## Crystals that contain arsenic: calculated volume per atom and Debye temperature

What follows is a table of 11 crystals that contain arsenic with their volume per atom and Debye temperature, each value calculated with PET-OMat-S+D3(BJ) in UPET.

```
crystal       structure  volume per atom (Å³)  elastic Debye temperature (K)
Al2Ga5InAs8          Cm                23.564                         314.54
Ga2In3Sb2As3        R3m                28.727                         227.24
MgCdSn2As4          I-4                27.877                         223.37
Al5Ga3Sb7As          P1                28.235                         274.16
In2CuAsTe2        I-4m2                29.385                         198.67
Al2InSbAs2         Imm2                26.408                         275.33
AlGaIn3AsP4          Cm                23.729                         323.68
Al4AsP3           P-43m                20.846                         487.80
Ga2AsP              R3m                21.524                         362.95
Ga2InAs3           P3m1                24.822                         273.10
In5As3P2             C2                27.320                         254.77
```

The Debye temperature tends to move opposite to the volume per atom, in the sense that crystals whose volume per atom is larger mostly have a lower Debye temperature. An example that does not follow the pattern is Al5Ga3Sb7As, whose volume per atom of 28.235 Å³ exceeds the 27.320 Å³ of In5As3P2, while the Debye temperature of Al5Ga3Sb7As (274.16 K) is higher than that of In5As3P2 (254.77 K). The mean volume per atom is 23.355 Å³ for the 4 crystals that contain phosphorus and 27.003 Å³ for all the others. In2CuAsTe2 comes out with the largest volume per atom in the table (29.385 Å³), and Al4AsP3 with the smallest volume per atom (20.846 Å³).